For 17 films that contain tungsten I calculated the work function and density of states near the Fermi level with revPBE, running the calculations in SIESTA. The table lists the results. The structures used here had already been relaxed with PBE.

\begin{tabular}{lrrrr}
\hline
crystal & crystal structure & film & work function (eV) & DOS within 0.2 eV of the Fermi level (states/eV per atom) \\
\hline
Zr3TiRuW2Si2(010) & – & 12 Å, Ti at the surface & 2.929 & 0.88 \\
ZrWSi2(010) & – & 10 Å, Zr at the surface & 3.055 & 0.67 \\
HfTaWSi6(001) & – & 13 Å, Hf at the surface & 3.063 & 0.42 \\
ZrHfW2Si4(010) & – & 10 Å, Hf at the surface & 3.278 & 0.67 \\
Zr3RuW2Si3(010) & – & 12 Å, Si at the surface & 3.410 & 0.75 \\
TiW4(0001) & R-3m & 9.2 Å & 3.512 & 0.81 \\
Zr3PtRuW2Si2(010) & – & 12 Å, Pt at the surface & 3.558 & 0.71 \\
ZrTaW2Si4(010) & – & 10 Å, Ta at the surface & 3.715 & 0.86 \\
TaNbWSi6(001) & – & 13 Å, Nb at the surface & 3.732 & 0.53 \\
Al5W(10-10) & P6\_322 & 12.8 Å & 3.829 & 0.34 \\
Cu5W(10-10) & P6\_322 & 7.8 Å & 3.832 & 0.84 \\
Ta2WSi6(001) & – & 13 Å, Ta at the surface & 3.867 & 0.57 \\
TaVWSi6(001) & – & 13 Å, V at the surface & 4.101 & 0.55 \\
WN(11-20) & WC type & 8.6 Å & 4.160 & 0.53 \\
WSiGe(010) & Pmmn & 8.1 Å & 4.302 & 0.69 \\
W4Mo(010) & Fmmm & 6.7 Å & 4.473 & 0.92 \\
WO2(100) & rutile & 10.0 Å & 5.641 & 0.34 \\
\hline
\end{tabular}

In this table I see no clear relation between the work function and the density of states near the Fermi level. The work function ranges from 2.929 eV for Zr3TiRuW2Si2(010) up to 5.641 eV for WO2(100). Averaged over the 6 crystals that contain zirconium, the work function is 3.324 eV. For the rest it is 4.047 eV. Cu5W(10-10) and Ta2WSi6(001) have nearly the same work function (3.832 eV and 3.867 eV), but clearly different density of states near the Fermi level: 0.84 states/eV per atom against 0.57 states/eV per atom.